## Bulk modulus, Young's modulus, maximum zone-centre phonon frequency without LO shift and formation energy, computed for crystals of space group Cmmm

The table lists bulk modulus, Young's modulus, maximum zone-centre phonon frequency without LO shift and formation energy for 13 crystals of space group Cmmm. All values were calculated at the MACE-MPA-0 level with MACE.

| crystal | bulk modulus (GPa) | Young's modulus (GPa) | max. phonon at Γ, no LO shift (cm⁻¹) | formation energy (eV/atom) |
|---|---|---|---|---|
| Co3Ni2Ru5 | 261 | 341 | 201 | 0.1845 |
| Fe2CoNi9 | 214 | 271 | 265 | −0.0540 |
| Mn2Ni5Pt | 192 | 257 | 259 | −0.1878 |
| BaSr2Hf3O9 | 162 | 243 | 792 | −3.5233 |
| MnNi5 | 184 | 235 | 251 | −0.0726 |
| BaSr2Sn3O9 | 137 | 209 | 723 | −2.3357 |
| TaNb3O8 | 239 | 205 | 628 | −2.6517 |
| Al4CoPtRh2 | 195 | 202 | 356 | −0.9282 |
| Fe3Ni2Pt | 180 | 198 | 239 | −0.1124 |
| HfTaCo4Ge4 | 192 | 153 | 341 | −0.2437 |
| Al3Ni2Cu | 158 | 151 | 328 | −0.5092 |
| NiCu7 | 136 | 135 | 245 | 0.0025 |
| LaGaInCo | 65 | 83 | 214 | −0.3952 |

Maximum zone-centre phonon frequency without LO shift and formation energy tend to move in opposite directions across the table. One exception: maximum zone-centre phonon frequency without LO shift is 265 cm⁻¹ for Fe2CoNi9 and 214 cm⁻¹ for LaGaInCo, while formation energy is −0.0540 eV/atom for Fe2CoNi9 and −0.3952 eV/atom for LaGaInCo, so the formation energy of Fe2CoNi9 is higher despite its higher maximum zone-centre phonon frequency without LO shift. Formation energy: maximum 0.1845 eV/atom for Co3Ni2Ru5, minimum −3.5233 eV/atom for BaSr2Hf3O9. Mean formation energy: −2.8369 eV/atom for the 3 crystals that contain oxygen, −0.2316 eV/atom for the rest.